The band gaps shown here for 8 crystals that contain oxygen are calculated values. GPAW was used, with SCAN as the method. Prior to these calculations, the structures were relaxed with PBEsol. No calculation is needed for the mean atomic mass, which is given by the formula.

<table>
<tr><th>crystal</th><th>structure</th><th>mean atomic mass (u)</th><th>band gap (eV)</th></tr>
<tr><td>LiAlO2</td><td>P6_3/mmc</td><td>16.5</td><td>4.5</td></tr>
<tr><td>ZrHfSi2Ge4O16</td><td>C2/m</td><td>36.3</td><td>2.3</td></tr>
<tr><td>La2O3</td><td>P-3m1</td><td>65.2</td><td>4.2</td></tr>
<tr><td>GeO2</td><td>P6_222</td><td>34.9</td><td>3.8</td></tr>
<tr><td>CuO</td><td>P4_2/mmc</td><td>39.8</td><td>0.0</td></tr>
<tr><td>Rb2KAuO</td><td>P4/mmm</td><td>84.6</td><td>0.3</td></tr>
<tr><td>MgGeO3</td><td>R-3</td><td>29.0</td><td>4.6</td></tr>
<tr><td>AlGaCu2O4</td><td>P312</td><td>36.0</td><td>1.7</td></tr>
</table>

- The band gap of MgGeO3, 4.6 eV, is the largest value in the table. At the other end, 0.0 eV is obtained for CuO.
- When the crystals are compared by band gap, those with the larger values are mostly found to have a lower mean atomic mass.
- An exception is found for La2O3 and AlGaCu2O4: the band gap of La2O3 is larger (4.2 eV against 1.7 eV), yet its mean atomic mass is higher (65.2 u against 36.0 u).

It should be kept in mind that some of these crystals exist only on paper. Calculations of this kind do not establish whether they can be made.